Sheets that contain selenium: ionisation energy and band gap

The table lists the ionisation energy and band gap of 15 sheets that contain selenium, calculated with PBE in GPAW. Prior to these calculations, the structures were relaxed with PBE+D3(BJ).

```
crystal                              form  ionisation energy (eV)  band gap (eV)
Ga2SeS                           4 layers                     5.6          1.472
BiSbSe3                      single layer                     5.7          0.716
Sc2CdSe4    parallel, Se over a deeper Se                     5.4          1.282
TiSeS                        single layer                     6.2          0.469
HfPt3Se8                     single layer                     5.1          0.614
WMoSe4                           2 layers                     5.0          1.148
Sb2Se3                       single layer                     5.0          0.854
HfTiSe2S2                    single layer                     5.5          0.000
SnSe2                        single layer                     5.8          0.807
Ga3InSe2S2                   single layer                     5.8          1.984
MoSe2                            3 layers                     5.0          0.919
ZrHf3Se8                         2 layers                     5.4          0.347
BiSbTeSe2                    single layer                     5.6          0.906
ZrHf3Se4S4                   single layer                     5.7          0.586
WSe2                             2 layers                     4.9          1.267
```

In these data, the band gap gives no clear indication of the ionisation energy. The ionisation energy ranges from 4.9 eV for WSe2 to 6.2 eV for TiSeS. Averaged over the 5 crystals that contain sulfur, the ionisation energy is 5.8 eV, against 5.3 eV for the rest.